**Densities for a set of crystals of space group P-6m2**

The densities of 8 crystals of space group P-6m2 were computed with Quantum ESPRESSO 7.5, using PBE, and are shown in the following table. The mean atomic mass is given by the formula of each crystal and was not computed.

```
crystal      density (g/cm³)  mean atomic mass (u)
Rb4CuPBr3               2.96                    75
Rb4CuSbBr3              2.98                    85
Rb4CuAsBr3              3.04                    80
Al6CuIr                 5.55                    52
Mg2ZnCdAgAu             7.83                    89
Cu2AgSn                 8.02                    88
LaAgAu                  9.87                   148
TaNbGaCo3              10.88                    87
```

On the whole, a higher mean atomic mass goes together with a higher density in this table. Compare Rb4CuSbBr3 with Al6CuIr. The mean atomic mass of Rb4CuSbBr3 is higher (85 u against 52 u), while its density is lower (2.98 g/cm³ against 5.55 g/cm³), contrary to the tendency. Although the atoms of Rb4CuSbBr3 are heavier than those of Al6CuIr, Rb4CuSbBr3 is the less dense crystal. This is explained by the space its atoms occupy: the volume per atom is 47.5 Å³ for Rb4CuSbBr3 and 15.6 Å³ for Al6CuIr. Since density is mean atomic mass over volume per atom, the larger volume outweighs the heavier atoms. Going down a group in the series Rb4CuPBr3 2.96 g/cm³, Rb4CuAsBr3 3.04 g/cm³, Rb4CuSbBr3 2.98 g/cm³, the density does not change in one direction throughout. The mean density is 2.99 g/cm³ for the 3 crystals that contain bromine and 8.43 g/cm³ for all others. With PBE, the calculated volumes usually come out slightly above the measured values, and the densities correspondingly slightly below.